Crystals of space group C2/m that contain gallium and their density of states near the Fermi level, band gap and mean nearest-neighbour distance

Calculations with PBEsol in VASP gave the density of states near the Fermi level, band gap and mean nearest-neighbour distance of 15 crystals of space group C2/m that contain gallium. The table shows the results. PBEsol usually gives band gaps that are smaller than measured.

```
crystal   DOS within 0.2 eV of the Fermi level (states/eV per atom)  band gap (eV)  mean nearest-neighbour distance (Å)
Al5Ga                                                          0.41           0.00                               2.7912
AlGaSbAs                                                       0.34           0.00                               2.7282
Ga2Se3                                                         0.09           0.00                               2.4459
Al6Ga                                                          0.39           0.00                               2.8337
Na6ZnGa2                                                       0.39           0.00                               2.8748
GaInSbP                                                        0.38           0.00                               2.7694
SrEuGa8                                                        0.35           0.00                               2.6794
NbVGa6                                                         0.23           0.00                               2.6195
GaInSbAs                                                       0.38           0.00                               2.8180
SrLaGa8                                                        0.30           0.00                               2.6907
Ti3Al2Ga                                                       0.86           0.00                               2.7797
SrYGa8                                                         0.33           0.00                               2.6378
GaInTe3                                                        0.21           0.00                               2.7787
AlGa2Sb3                                                       0.35           0.00                               2.8352
Ga3Ag2Sn                                                       0.37           0.00                               2.8544
```

The mean nearest-neighbour distance tends to follow the density of states near the Fermi level. When the density of states near the Fermi level is higher, the mean nearest-neighbour distance is mostly larger. Ti3Al2Ga and Ga3Ag2Sn break the pattern. The density of states near the Fermi level is 0.86 states/eV per atom for Ti3Al2Ga and 0.37 states/eV per atom for Ga3Ag2Sn. The mean nearest-neighbour distance is 2.7797 Å for Ti3Al2Ga and 2.8544 Å for Ga3Ag2Sn, so that of Ti3Al2Ga is smaller. SrEuGa8 likewise goes against the tendency when set beside GaInTe3. Its density of states near the Fermi level of 0.35 states/eV per atom exceeds the 0.21 states/eV per atom of GaInTe3. However, the mean nearest-neighbour distance of SrEuGa8 is smaller: 2.6794 Å, against 2.7787 Å for GaInTe3. Na6ZnGa2 has the largest mean nearest-neighbour distance in the table, 2.8748 Å. Ga2Se3 has the smallest, 2.4459 Å.